We report the Young's modulus, transverse speed of sound and formation energy of 16 crystals that contain phosphorus. The values were obtained from PET-OMat-S calculations in UPET.

\begin{tabular}{lrrrr}
\hline
crystal & structure & Young's modulus (GPa) & transverse speed of sound (km/s) & formation energy (eV/atom) \\
\hline
AlIn4SbAs5P & Cm & 40.65 & 1.8 & -0.1450 \\
Al3In5Sb6P2 & Pm & 60.41 & 2.2 & -0.1474 \\
GaIn4As3P2 & Imm2 & 76.18 & 2.5 & -0.2491 \\
AlGaIn3As4P & Cm & 77.48 & 2.5 & -0.2989 \\
Al3Ga2Sb4P & R3m & 75.99 & 2.6 & -0.1897 \\
TaAsP & C2/m & 192.56 & 2.9 & -0.5153 \\
MgSiAsP & I2\_12\_12\_1 & 79.94 & 3.3 & -0.3621 \\
CaCoPdP2 & I-4m2 & 155.06 & 3.3 & -0.7769 \\
Al4In2AsP5 & P3m1 & 98.99 & 3.4 & -0.4461 \\
Al2GaAsP2 & Imm2 & 111.62 & 3.7 & -0.5126 \\
OsP2 & Pnnm & 318.44 & 3.7 & -0.5212 \\
Nb4BP2N & P-6m2 & 260.68 & 3.9 & -0.8361 \\
AlB3As2P2 & R3m & 161.44 & 4.1 & -0.0998 \\
Al4AsP3 & P-43m & 113.37 & 4.1 & -0.5870 \\
ScP & rock salt & 146.34 & 4.2 & -1.5038 \\
Al2GaP2N & Imm2 & 144.03 & 4.2 & -0.5133 \\
\hline
\end{tabular}

A higher Young's modulus generally goes with a higher transverse speed of sound, although not in every case. TaAsP and Al4AsP3 run against this tendency. TaAsP has the higher Young's modulus of the two (192.56 GPa against 113.37 GPa), yet its transverse speed of sound is lower (2.9 km/s against 4.1 km/s).

OsP2 and ScP likewise run against the tendency. With 318.44 GPa, OsP2 has a higher Young's modulus than ScP, which has 146.34 GPa. Nevertheless, the transverse speed of sound of OsP2 is lower: 3.7 km/s versus 4.2 km/s. Of all crystals listed, OsP2 has the highest Young's modulus (318.44 GPa), while AlIn4SbAs5P has the lowest Young's modulus (40.65 GPa).